## Values of work function and density of states near the Fermi level in films with (100) faces that contain silicon

For 17 films with (100) faces that contain silicon, the table reports the work function and density of states near the Fermi level as calculated with PBE in CP2K. A separate method, PBEsol, supplies the relaxed crystal structures used here.

\begin{tabular}{lrrrr}
\hline
crystal & crystal structure & film & work function (eV) & DOS within 0.2 eV of the Fermi level (states/eV per atom) \\
\hline
Ni2Si(100) & Pnma & 4.9 Å & 4.88 & 0.747 \\
HfNiSi2(100) & Pmn2\_1 & 3.8 Å & 4.50 & 0.399 \\
PdPtSiGe(100) & Pmn2\_1 & 3.6 Å & 4.76 & 0.571 \\
TaWSi4(100) & C2/m & 12.0 Å & 4.37 & 0.504 \\
WMoSi4(100) & C2/m & 15.6 Å & 4.59 & 0.289 \\
TiSi(100) & Pnma & 9.7 Å & 2.93 & 0.545 \\
PdPtSi2(100) & Pmn2\_1 & 3.5 Å & 4.84 & 0.629 \\
CoNiSi4(100) & C2/m & 12.3 Å & 4.87 & 0.262 \\
ZrCo2Si2(100) & I4/mmm & 3.7 Å & 4.63 & 0.901 \\
TiPtSi2(100) & Pmn2\_1 & 8.0 Å & 4.50 & 0.471 \\
YNiSi3(100) & Cmmm & 7.8 Å & 4.26 & 0.457 \\
ScCo2Si2(100) & I4/mmm & 3.7 Å & 4.48 & 0.910 \\
LaIrSi3(100) & I4mm & 8.5 Å & 4.13 & 0.477 \\
Pd4SiGe(100) & C2/m & 13.2 Å & 4.38 & 0.278 \\
Si3Ge2C(100) & Imm2 & 5.4 Å & 4.88 & 0.385 \\
ZrTiSi2Ge2(100) & C2 & 8.7 Å & 4.16 & 0.450 \\
Co2NiSi6(100) & Immm & 7.5 Å & 5.03 & 0.530 \\
\hline
\end{tabular}

The table reveals no clear link between the work function and the density of states near the Fermi level. Of all entries, Co2NiSi6(100) has the largest work function (5.03 eV) and TiSi(100) the smallest work function (2.93 eV). A similar work function does not mean a similar density of states near the Fermi level: WMoSi4(100) has 4.59 eV and 0.289 states/eV per atom, ZrCo2Si2(100) has 4.63 eV and 0.901 states/eV per atom.